Table of bulk modulus, elastic constant C13 and density of states near the Fermi level for crystals of space group P6/mmm

Below are bulk modulus, elastic constant C13 and density of states near the Fermi level of 11 crystals of space group P6/mmm. We calculated them with Quantum ESPRESSO at the PBEsol level.

```
crystal	bulk modulus (GPa)	C13 (GPa)	DOS within 0.2 eV of the Fermi level (states/eV per atom)
HfB2	264.4	132.29	0.1
NaAu2	85.2	40.10	0.2
LaAl3Ag2	92.9	58.68	0.3
NaZn2	38.8	25.29	0.3
MnB2	282.8	136.72	0.3
YB2	172.9	86.35	0.3
CaZn5	75.5	40.55	0.3
RhPb	130.8	75.68	0.4
YGa2	82.1	47.64	0.4
CaCu5	109.4	82.35	0.4
LaGa2	74.0	40.36	0.6
```

The bulk modulus ranges from 38.8 GPa for NaZn2 to 282.8 GPa for MnB2. The elastic constant C13 tends to follow the bulk modulus. Higher values of one mostly come with higher values of the other. Compare NaAu2 (bulk modulus 85.2 GPa, elastic constant C13 40.10 GPa) with CaZn5 (bulk modulus 75.5 GPa, elastic constant C13 40.55 GPa). Here the crystal with the higher bulk modulus has the lower elastic constant C13.